The following data cover 10 crystals that contain molybdenum. Their formation energy and volume per atom were calculated with vdW-DF-cx, using SIESTA. The column of mean atomic mass follows directly from each formula rather than from the calculations.

```
crystal            formation energy (eV/atom)  volume per atom (Å³)  mean atomic mass (u)
MoSnSe4 (P-6m2)                        -0.314                  22.7                 88.42
PtMoTeSe3 (P3m1)                       -0.277                  21.5                109.26
Cd6Mo (Fm-3m)                           0.165                  21.0                110.06
W3MoSe8 (Pm)                           -0.502                  20.9                106.60
TaMo3TeS7 (Cm)                         -1.064                  18.9                 68.40
WMoI2N2 (P-6m2)                         0.118                  16.2                 93.60
VMo (Cmmm)                             -0.103                  14.3                 73.45
WMoO6 (P4mm)                           -2.151                  14.1                 46.97
WMoO6 (Amm2)                           -2.216                  12.5                 46.97
KLaMgMoO6 (F-43m)                      -2.843                  12.3                 39.43
```

Crystals with a larger volume per atom tend to have a higher mean atomic mass as well. One departure from the tendency involves MoSnSe4 and Cd6Mo. Although MoSnSe4 has the larger volume per atom of the two, at 22.7 Å³ against 21.0 Å³, its mean atomic mass of 88.42 u is lower than the 110.06 u of Cd6Mo. At 22.7 Å³, the volume per atom of MoSnSe4 is the largest in the table. The volume per atom of KLaMgMoO6, at 12.3 Å³, is the smallest. Of the crystals listed, 3 contain oxygen. Their mean volume per atom is 13.0 Å³, compared with 19.4 Å³ for the others.